# Calculated net spin moment per atom and formation energy for crystals of three elements

This table holds calculated net spin moment per atom and formation energy for 9 crystals of three elements. The calculations used PBE+U and were run in VASP. The mean atomic mass is fixed by the formula of each crystal, so it is not an output of the calculations.

| crystal | structure | net moment per atom (μB) | mean atomic mass (u) | formation energy (eV/atom) |
|---|---|---|---|---|
| ZrCo2O4 | P4_1 | 0.000 | 39 | −2.373 |
| Gd2Rh9B6 | P6/mmm | 0.837 | 77 | −0.632 |
| MnHg2O3 | Pmmn | 0.000 | 84 | −1.019 |
| GdIrSn | Pnma | 2.386 | 156 | −0.779 |
| MnAu2F8 | P2_1/c | 0.000 | 55 | −1.858 |
| Fe5HgO8 | I-4m2 | 0.286 | 43 | −1.501 |
| Li3V6O16 | Pm | 0.040 | 23 | −2.383 |
| Rb2EuZn7 | Cmcm | 0.000 | 78 | −0.005 |
| V2WO6 | P4_2/mnm | 0.444 | 42 | −2.437 |

In this table, the net spin moment per atom and the mean atomic mass show no clear relation.